The table lists 7 point defects in crystals that contain germanium together with their change in volume per atom, substitution energy and distance to the site's neighbours, as calculated with optB88-vdW in CP2K.

| crystal | crystal structure | defect | change in volume (%) | substitution energy (eV) | mean distance to neighbours (Å) |
|---|---|---|---|---|---|
| Si5Ge | C2/m | Sn-doped, cell of 24 atoms | 2.11 | 0.673 | 2.5475 |
| SiGe2Sn | R3m | B-doped, cell of 28 atoms | -3.42 | 1.046 | 2.2087 |
| Si2GeSn | P3m1 | Bi-doped, cell of 32 atoms | 1.20 | 0.942 | 2.7839 |
| BaMg2Ge2 | I4/mmm | Pb-doped, cell of 25 atoms | 2.44 | 1.011 | 3.0311 |
| GeSn | P3m1 | Sb-doped, cell of 24 atoms | 2.54 | 0.084 | 2.8115 |
| Si9GeC2 | Cm | Al-doped, cell of 24 atoms | 0.41 | 0.068 | 1.9757 |
| Ge2SnTe2Se | P3m1 | Ga-doped, cell of 24 atoms | -0.53 | -0.044 | 2.9314 |

Across these crystals, the substitution energy does not follow the distance to the site's neighbours in any obvious direction. The distance to the site's neighbours barely separates Bi-doped Si2GeSn from Sb-doped GeSn, at 2.7839 Å and 2.8115 Å, while the substitution energy does, at 0.942 eV and 0.084 eV. The defect energies are for neutral defects, with atoms exchanged with the pure elements.